**Calculated mean nearest-neighbour distance and density of crystals of space group P2_13 that contain silicon**

For 6 crystals of space group P2_13 that contain silicon, mean nearest-neighbour distance and density were calculated with LAK, using VASP 6.6.1.

| crystal | mean nearest-neighbour distance (Å) | density (g/cm³) |
|---|---|---|
| FeSi | 2.27 | 6.39 |
| PtSi | 2.43 | 12.09 |
| CoSi | 2.30 | 6.73 |
| IrSi | 2.46 | 13.60 |
| RuSi | 2.39 | 8.03 |
| OsSi | 2.37 | 13.25 |

A larger mean nearest-neighbour distance is mostly found in crystals whose density is higher. The trend fails for OsSi against PtSi. Density: 13.25 g/cm³ and 12.09 g/cm³. Mean nearest-neighbour distance: 2.37 Å and 2.43 Å. So OsSi has the higher density, yet its mean nearest-neighbour distance is smaller. The largest mean nearest-neighbour distance belongs to IrSi (2.46 Å), the smallest to FeSi (2.27 Å).